Table of volume per atom, density and formation energy, calculated with MACE-MPA-0 in MACE 0.3.16, covering 13 crystals of three elements. Mean atomic masses were taken from the formulae and are not outputs of the runs.

| crystal | mean atomic mass (u) | volume per atom (Å³) | density (g/cm³) | formation energy (eV/atom) |
|---|---|---|---|---|
| Hf5TiN6 (P4/mmm) | 85 | 11.383 | 12.5 | -1.803 |
| Hf2TiN3 (Immm) | 74 | 11.080 | 11.2 | -1.793 |
| Ni3PtSi4 (R3) | 60 | 12.101 | 8.3 | -0.427 |
| TaInO4 (P2/c) | 60 | 12.538 | 7.9 | -2.524 |
| FeNiB2 (Pmc2_1) | 34 | 7.865 | 7.2 | -0.270 |
| Zr3TiN4 (Pm-3m) | 47 | 11.712 | 6.7 | -1.702 |
| LiIn2Cu3 (P-3m1) | 71 | 18.748 | 6.3 | 0.072 |
| LiTaO3 (C2/c) | 47 | 12.489 | 6.3 | -2.826 |
| BaSnO2 (R3m) | 72 | 21.532 | 5.6 | -1.949 |
| Zn2CuO3 (Cm) | 40 | 12.241 | 5.5 | -1.203 |
| YAlO3 (Cm) | 33 | 12.911 | 4.2 | -3.237 |
| GaAl3As4 (P-43m) | 56 | 23.484 | 4.0 | -0.455 |
| Al2AsP (P3m1) | 40 | 22.061 | 3.0 | -0.549 |

LiIn2Cu3 has the highest formation energy, at 0.072 eV/atom. YAlO3 has the lowest, at -3.237 eV/atom. Between the formation energy and the volume per atom there is no clear connection in this set. For the 5 entries that contain oxygen, the mean formation energy comes to -2.348 eV/atom, against -0.866 eV/atom for the others.